Band gap and ionisation energy of films that contain tellurium

15 films that contain tellurium, band gap and ionisation energy. All values calculated with LDA in GPAW 26.7.0.

| crystal | crystal structure | film | band gap (eV) | ionisation energy (eV) |
|---|---|---|---|---|
| Bi2TeO2(100) | I4/mmm | 3.9 Å | 0.82 | 4.893 |
| GeSnTe2(010) | Cm | 6.4 Å | 0.24 | 4.670 |
| MnCdTe2(11-20) | P-3m1 | 4.1 Å | 0.21 | 5.198 |
| Cd2TeS(11-20) | P3m1 | 8.6 Å | 1.48 | 5.745 |
| CdTe(110) | zinc blende | 9.1 Å | 1.37 | 5.421 |
| ZnTe(110) | zinc blende | 10.6 Å | 1.66 | 5.268 |
| BaCuTeF(100) | P4/nmm | 6.5 Å | 0.76 | 3.194 |
| Zn2TeSe(11-20) | P3m1 | 4.1 Å | 2.68 | 5.951 |
| ScIn3Te2S2(100) | – | 8 Å, S at the surface | 0.86 | 5.888 |
| CsSc3Au2Te6(110) | C2/m | 4.0 Å | 0.77 | 5.162 |
| Ga2Te3(010) | Cc | 14.2 Å | 0.43 | 5.077 |
| InCuTe2(110) | I-42d | 4.3 Å | 0.93 | 5.001 |
| Ge5Te4S(010) | Cm | 8.1 Å | 0.55 | 4.847 |
| CdPbTeSe(11-20) | R3m | 6.4 Å | 1.52 | 5.142 |
| Zn5Be15Te2S18(11-20) | – | 9 Å, Te at the surface | 2.22 | 6.151 |

Ionisation energy and band gap tend to rise together: where ionisation energy is higher, band gap is mostly larger. The tendency does not hold for MnCdTe2(11-20) and Bi2TeO2(100). Although the ionisation energy of MnCdTe2(11-20) (5.198 eV) is higher than that of Bi2TeO2(100) (4.893 eV), its band gap (0.21 eV) is smaller than that of Bi2TeO2(100) (0.82 eV). The same departure occurs for ScIn3Te2S2(100) relative to CdPbTeSe(11-20): with ionisation energy at 5.888 eV against 5.142 eV, the band gap of ScIn3Te2S2(100) is smaller, at 0.86 eV against 1.52 eV. The 3 crystals that contain zinc have a mean band gap of 2.19 eV, the others one of 0.83 eV. Ga2Te3(010) and CdPbTeSe(11-20) have nearly the same ionisation energy (5.077 eV and 5.142 eV) but clearly different band gaps (0.43 eV and 1.52 eV).